## Crystals that contain tungsten: calculated density and elastic constant C12

The following table gathers calculated values of the density and elastic constant C12 for 10 crystals that contain tungsten. All of them come from PBE calculations carried out in CP2K.

| crystal | structure | density (g/cm³) | C12 (GPa) |
|---|---|---|---|
| WC | WC type | 15.573 | 234 |
| WP | WC type | 12.223 | 136 |
| Nb3W | P4/mmm | 11.002 | 197 |
| AlNi2W | Heusler | 10.569 | 204 |
| TiWSeS | P3m1 | 9.054 | 101 |
| CuWO3 | cubic perovskite | 8.409 | 116 |
| WPbO4 | I4_1/amd | 7.041 | 24 |
| WSe3 | P6/mmm | 5.314 | 30 |
| WS3 | ReO3 type | 4.567 | 35 |
| Cs2WCl6 | Fm-3m | 3.677 | 6 |

The density and the elastic constant C12 broadly go together: where the density is higher, the elastic constant C12 is usually higher as well. One exception is WP: its density of 12.223 g/cm³ is higher than that of AlNi2W (10.569 g/cm³), but its elastic constant C12, 136 GPa, is lower than the 204 GPa of AlNi2W. The pair of WPbO4 and WS3 also runs against the trend. The density of WPbO4 is higher, at 7.041 g/cm³ compared with 4.567 g/cm³ for WS3, but its elastic constant C12 of 24 GPa is lower than the 35 GPa found for WS3.